Crystals of space group I-4: band gaps

I ran LDA calculations in FLEUR MaX-R8.1 on 10 crystals of space group I-4, and the table below collects their band gaps. Before these calculations, all structures were relaxed with PBEsol. The column for mean atomic mass is derived from each formula, not computed. Band gaps calculated with LDA are usually smaller than measured ones.

| crystal | mean atomic mass (u) | band gap (eV) |
|---|---|---|
| LiZnPS4 | 33.1 | 2.51 |
| ScAl2InN4 | 33.7 | 2.56 |
| SiGeS4 | 38.2 | 2.16 |
| BaSrTiSnO6 | 48.8 | 3.00 |
| SrMo2PbO8 | 51.2 | 2.89 |
| Al2HgS4 | 54.7 | 2.05 |
| Al2CdSe4 | 68.9 | 1.91 |
| ZrZnCuAgSe4 | 80.5 | 0.79 |
| HgAl2Se4 | 81.5 | 1.36 |
| ZnIn2Te4 | 115.1 | 0.77 |

I find the largest band gap for BaSrTiSnO6 (3.00 eV) and the smallest for ZnIn2Te4 (0.77 eV). As a rule, the mean atomic mass is lower where the band gap is larger, with some exceptions. BaSrTiSnO6 and LiZnPS4 do not fit the tendency. With 3.00 eV against 2.51 eV, BaSrTiSnO6 has the larger band gap, while its mean atomic mass of 48.8 u is higher than the 33.1 u of LiZnPS4. Averaged over the 3 crystals that contain selenium, the band gap is 1.35 eV, against 2.28 eV for the rest.